Calculated mean nearest-neighbour distance and minimum direct gap for crystals that contain tin

Listed below are 14 crystals that contain tin with their mean nearest-neighbour distance and minimum direct gap. All values were calculated with r2SCAN in VASP.

| crystal | mean nearest-neighbour distance (Å) | minimum direct gap (eV) |
|---|---|---|
| GeSnTe2 (R-3m) | 3.05 | 0.28 |
| Cd2SnPb2S5 (R3m) | 2.85 | 0.81 |
| GeSn3Se4 (R3m) | 2.73 | 0.23 |
| Zn4Cd2SnPbTe8 (Pm) | 2.72 | 1.55 |
| Ge6Sn2TeSe7 (Pm) | 2.66 | 0.45 |
| MgSnBiP (I2_12_12_1) | 2.64 | 0.27 |
| Si7Sn9 (Cm) | 2.58 | 0.17 |
| Ba3HfSn2O9 (Cmmm) | 2.24 | 3.12 |
| SiSn5C6 (P31m) | 2.05 | 1.73 |
| HfSnO4 (P4/nbm) | 2.03 | 3.72 |
| MgHfZnSnO6 (R3) | 2.01 | 3.95 |
| Zn2GeSnO6 (C2/m) | 1.91 | 2.18 |
| Mg4SiSnO8 (F-43m) | 1.87 | 3.97 |
| SiGeSn2O8 (C2) | 1.73 | 3.30 |

A tendency can be seen for the minimum direct gap to be smaller where the mean nearest-neighbour distance is larger. Against this tendency, Cd2SnPb2S5 has a larger mean nearest-neighbour distance than Si7Sn9 (2.85 Å against 2.58 Å) and still a larger minimum direct gap (0.81 eV against 0.17 eV).